**Calculated ionisation energy and electron affinity of films with (10-10) faces**

Calculations with HSE06 in VASP 6.6.1 gave the ionisation energy and electron affinity of 7 films with (10-10) faces, which are collected in this table. Before these calculations, all structures had been relaxed with r2SCAN.

| crystal | crystal structure | film | ionisation energy (eV) | electron affinity (eV) |
|---|---|---|---|---|
| GaCuO2(10-10) | R-3m | 5.1 Å | 5.3 | 5.2 |
| AlInCu2O4(10-10) | P-3m1 | 13.3 Å | 5.6 | 4.0 |
| GaSb(10-10) | wurtzite | 11.2 Å | 4.9 | 3.8 |
| KSnAs(10-10) | P6_3mc | 3.6 Å | 4.6 | 3.4 |
| InSb(10-10) | wurtzite | 4.0 Å | 5.2 | 3.4 |
| Cs2ScCoBr6(10-10) | P-3m1 | 19.7 Å | 4.2 | 2.1 |
| BN(10-10) | wurtzite | 8.8 Å | 7.2 | 2.0 |

No clear relation between the ionisation energy and the electron affinity was seen in this table. No crystal in the table had an electron affinity above that of GaCuO2(10-10), which was 5.2 eV, or below that of BN(10-10), which was 2.0 eV. A pair with nearly equal ionisation energy was GaCuO2(10-10), at 5.3 eV, and InSb(10-10), at 5.2 eV. The electron affinity was 5.2 eV for the first and 3.4 eV for the second.